## Crystals of space group Cm that contain nitrogen and their density and formation energy

For 9 crystals of space group Cm that contain nitrogen, density and formation energy were calculated with VASP 6.6.1 at the PBEsol level, and the results are collected below.

| crystal | density (g/cm³) | formation energy (eV/atom) |
|---|---|---|
| YSc3InN5 | 5.6 | -1.5556 |
| In7As2P3N2 | 5.6 | -0.0532 |
| ScAl2Ga3N6 | 4.7 | -1.0670 |
| GePbN2O | 6.5 | -0.0169 |
| AlBPN | 2.9 | -0.4073 |
| Al4Ga4SbN7 | 5.0 | -0.6667 |
| Zr2Hf2CN3 | 10.4 | -1.7653 |
| In3AsPN | 5.7 | 0.0188 |
| Sc3AlGaN5 | 4.8 | -1.4973 |

Here, density seems unrelated to formation energy.